# Calculated estimated Vickers hardness, longitudinal speed of sound, bulk modulus and band gap for crystals of space group Pm that contain phosphorus

The table below lists the estimated Vickers hardness, longitudinal speed of sound, bulk modulus and band gap of 7 crystals of space group Pm that contain phosphorus, all calculated with PBEsol in VASP. Whether every crystal here can be made is beyond what these calculations show. Some exist only as computed structures.

```
crystal	estimated Vickers hardness (GPa)	longitudinal speed of sound (km/s)	bulk modulus (GPa)	band gap (eV)
Al2GaBP2N2	11	8.2	141.7	0.8
Al7GaP8	7	7.5	86.7	1.6
Al3InP4	6	6.6	81.3	1.5
Al4Ga2Sb3P3	5	5.4	66.3	0.3
Ga6Sb3AsP2	5	4.6	62.0	0.0
Al3GaSb3P	5	4.9	59.2	0.3
Al2Ga2Sb3P	5	4.6	57.3	0.0
```

Grouping the rows helps here: the crystals that contain antimony, 4 in all, have a mean band gap of 0.1 eV, and the others have a mean of 1.3 eV. Crystals with a larger band gap tend to have a higher longitudinal speed of sound as well, though not in every case. An example that goes the other way: the band gap of Al7GaP8 (1.6 eV) is larger than that of Al2GaBP2N2 (0.8 eV), and still Al7GaP8 has a lower longitudinal speed of sound, 7.5 km/s compared with 8.2 km/s.